Below are 8 crystals that contain arsenic with their bulk modulus and shear modulus. We computed them with PBE+D3, using CP2K 2026.2.

| crystal | structure | bulk modulus (GPa) | shear modulus (GPa) |
|---|---|---|---|
| Al4SbAsP2 | Pmm2 | 71.0 | 41.18 |
| AlBAsN | P-6m2 | 71.1 | 42.88 |
| Al4SbAs3 | Amm2 | 63.9 | 37.81 |
| AlBAs2 | P-4m2 | 89.0 | 63.38 |
| Al4Sb2AsP | Pm | 62.6 | 36.59 |
| Ba2Ag2AsP | P-6m2 | 46.9 | 30.94 |
| LaAs | NiAs type | 64.6 | 34.98 |
| LaAs | P6_3/mmc | 53.4 | 11.22 |

The bulk modulus is highest for AlBAs2, with 89.0 GPa, and lowest for Ba2Ag2AsP, with 46.9 GPa. Crystals with a higher bulk modulus mostly have a higher shear modulus as well. LaAs (NiAs type) and Al4SbAs3 break the trend. With 64.6 GPa, the bulk modulus of LaAs (NiAs type) is higher than the 63.9 GPa of Al4SbAs3. The shear modulus of LaAs (NiAs type) is lower, though: 34.98 GPa against 37.81 GPa. The mean bulk modulus is 71.5 GPa for the 5 crystals that contain aluminium and 55.0 GPa for the rest.